### Computed change in volume per atom and distance to the site's neighbours of selected point defects in crystals that contain indium

Listed below are the calculated change in volume per atom and distance to the site's neighbours of 15 point defects in crystals that contain indium. The calculations were done with SevenNet-0 in SevenNet 0.13.0.

| crystal | crystal structure | defect | change in volume (%) | mean distance to neighbours (Å) |
|---|---|---|---|---|
| In2SbP | R3m | 7.14% Sn | 0.5 | 2.7903 |
| In3AsPN | P3m1 | 16.7% Sn | 3.0 | 2.7880 |
| In4SbAsP2 | R3m | 6.25% Sn | 0.4 | 2.7339 |
| Ga2In4As3P3 | P3m1 | Se-doped, cell of 36 atoms | 0.7 | 2.6814 |
| Al2GaInSb4 | P-4m2 | Zn-doped, cell of 32 atoms | -0.5 | 2.6800 |
| Ga3In2SbAs4 | R3m | 25% Cd | 0.0 | 2.6603 |
| In5AsP4 | R3m | 8.33% S | 0.3 | 2.6471 |
| Y2ScInN4 | Cm | 12.5% Ba | 2.5 | 2.6225 |
| Al2In5Sb2As5 | R3m | 25% Si | -0.4 | 2.5948 |
| InCuSe2 | I-42d | S-doped, cell of 32 atoms | -1.0 | 2.4257 |
| AlIn4P5 | R3m | Ti-doped, cell of 30 atoms | -1.2 | 2.3848 |
| Sc3AlInN5 | Cm | O-doped, cell of 30 atoms | -0.3 | 2.2835 |
| In2CdO4 | spinel | Zn-doped, cell of 56 atoms | -0.8 | 2.1784 |
| Al2Ga3In3N8 | Cm | Ge-doped, cell of 32 atoms | 0.4 | 1.9766 |
| AlGaIn2N4 | Pm | Si-doped, cell of 32 atoms | -1.6 | 1.7908 |

Looking down the table, one sees that the change in volume per atom mostly follows the distance to the site's neighbours: crystals with a larger distance to the site's neighbours usually have a larger change in volume per atom. The trend does not hold for Zn-doped Al2GaInSb4 and Ge-doped Al2Ga3In3N8. Although Zn-doped Al2GaInSb4 has the larger distance to the site's neighbours of the two (2.6800 Å against 1.9766 Å), its change in volume per atom is smaller than that of Ge-doped Al2Ga3In3N8 (-0.5 % against 0.4 %).

Y2ScInN4 with 12.5% Ba and Al2In5Sb2As5 with 25% Si have nearly the same distance to the site's neighbours (2.6225 Å and 2.5948 Å), but their change in volume per atom differs clearly: 2.5 % for Y2ScInN4 with 12.5% Ba and -0.4 % for Al2In5Sb2As5 with 25% Si. The distance to the site's neighbours is largest for In2SbP with 7.14% Sn (2.7903 Å) and smallest for Si-doped AlGaIn2N4 (1.7908 Å).